For 10 gallium-doped crystals we calculated the change in volume per atom, substitution energy and distance to the site's neighbours with PET-OMat-S in UPET. The values are set out in the following table.

```json
[
  {"crystal": "Mg2Zn5O7", "crystal structure": "R3m", "defect": "Ga-doped, cell of 42 atoms", "change in volume (%)": 0.6, "substitution energy (eV)": 0.03, "mean distance to neighbours (Å)": 1.9162},
  {"crystal": "Si3Ge5", "crystal structure": "Pmm2", "defect": "Ga-doped, cell of 32 atoms", "change in volume (%)": 0.1, "substitution energy (eV)": 0.17, "mean distance to neighbours (Å)": 2.4556},
  {"crystal": "Si2GeSn", "crystal structure": "P3m1", "defect": "Ga-doped, cell of 36 atoms", "change in volume (%)": 0.4, "substitution energy (eV)": 0.18, "mean distance to neighbours (Å)": 2.5480},
  {"crystal": "Ge3N4", "crystal structure": "I-43d", "defect": "Ga-doped, cell of 28 atoms", "change in volume (%)": 0.9, "substitution energy (eV)": 0.26, "mean distance to neighbours (Å)": 1.9289},
  {"crystal": "Mg3Zn2O5", "crystal structure": "Immm", "defect": "Ga-doped, cell of 50 atoms", "change in volume (%)": 0.5, "substitution energy (eV)": 0.63, "mean distance to neighbours (Å)": 2.0677},
  {"crystal": "Mo3Si", "crystal structure": "Pm-3n", "defect": "Ga-doped, cell of 32 atoms", "change in volume (%)": 0.4, "substitution energy (eV)": 0.68, "mean distance to neighbours (Å)": 2.7620},
  {"crystal": "MgZnO2", "crystal structure": "R-3m", "defect": "Ga-doped, cell of 32 atoms", "change in volume (%)": 1.5, "substitution energy (eV)": 0.92, "mean distance to neighbours (Å)": 2.1021},
  {"crystal": "ThIr", "crystal structure": "Cmcm", "defect": "Ga-doped, cell of 24 atoms", "change in volume (%)": 1.1, "substitution energy (eV)": 1.04, "mean distance to neighbours (Å)": 3.0787},
  {"crystal": "Na2MgC2O6", "crystal structure": "R-3", "defect": "Ga-doped, cell of 44 atoms", "change in volume (%)": 4.9, "substitution energy (eV)": 2.42, "mean distance to neighbours (Å)": 1.7682},
  {"crystal": "Zn2Al3InO8", "crystal structure": "Cm", "defect": "Ga-doped, cell of 28 atoms", "change in volume (%)": 1.3, "substitution energy (eV)": 3.00, "mean distance to neighbours (Å)": 1.9372}
]
```

On the whole, crystals with a higher substitution energy also have a larger change in volume per atom. Ga-doped Mo3Si and Ga-doped Mg2Zn5O7 are an exception: the substitution energy of Ga-doped Mo3Si is higher (0.68 eV against 0.03 eV), but its change in volume per atom of 0.4 % is smaller than that of Ga-doped Mg2Zn5O7 (0.6 %).

For the 3 entries that contain germanium, the mean substitution energy is 0.20 eV. The remaining entries have a mean of 1.25 eV. Ga-doped Zn2Al3InO8 shows the highest substitution energy in the table, at 3.00 eV, whilst Ga-doped Mg2Zn5O7 shows the lowest, at 0.03 eV.

Defect energies are given for neutral defects, with atoms exchanged with the pure elements.